### Computed lattice parameter a and maximum zone-centre phonon frequency without LO shift for crystals of the Cu3Au type

Computed with r2SCAN (VASP 6.6.1): lattice parameter a and maximum zone-centre phonon frequency without LO shift for 10 crystals of the Cu3Au type.

```
crystal  a (Å)  max. phonon at Γ, no LO shift (cm⁻¹)
FeCo3     3.54                                   313
Ni3Ge     3.54                                   298
Fe3Ge     3.67                                   297
Cu3Ag     3.73                                   229
Fe3Pd     3.73                                   279
Fe3Sn     3.83                                   266
TiAl3     3.95                                   362
NiAu3     3.98                                   167
FeAu3     4.05                                   158
LaGa3     4.45                                   166
```

A higher maximum zone-centre phonon frequency without LO shift usually goes with a smaller lattice parameter a. One exception is TiAl3. Its maximum zone-centre phonon frequency without LO shift is higher than that of Fe3Ge (362 cm⁻¹ vs 297 cm⁻¹), but its lattice parameter a is larger (3.95 Å vs 3.67 Å).